Listed here are 6 crystals that contain zirconium with their Fermi velocity, density of states near the Fermi level and volume per atom. The values come from calculations with rSCAN, run in GPAW 26.7.0. Unlike the other columns, the mean atomic mass requires no calculation beyond the formula.

\begin{tabular}{lrrrrr}
\hline
crystal & structure & mean Fermi velocity (×10⁵ m/s) & DOS within 0.2 eV of the Fermi level (states/eV per atom) & volume per atom (Å³) & mean atomic mass (u) \\
\hline
ZrH2 & fluorite & 2.67 & 0.44 & 9.1 & 31.1 \\
ZrCu & CsCl type & 2.98 & 1.37 & 17.2 & 77.4 \\
ZrHf & WC type & 3.87 & 0.76 & 22.9 & 134.9 \\
ZrRu & CsCl type & 7.14 & 0.28 & 17.2 & 96.1 \\
ZrOs & CsCl type & 9.63 & 0.18 & 17.5 & 140.7 \\
ZrN & rock salt & 10.57 & 0.32 & 12.0 & 52.6 \\
\hline
\end{tabular}

In this set the Fermi velocity is highest for ZrN (10.57 ×10⁵ m/s) and lowest for ZrH2 (2.67 ×10⁵ m/s). A higher Fermi velocity goes, on the whole, with a lower density of states near the Fermi level. Against the trend, ZrCu combines a higher Fermi velocity than ZrH2 (2.98 ×10⁵ m/s versus 2.67 ×10⁵ m/s) with a higher density of states near the Fermi level (1.37 states/eV per atom versus 0.44 states/eV per atom).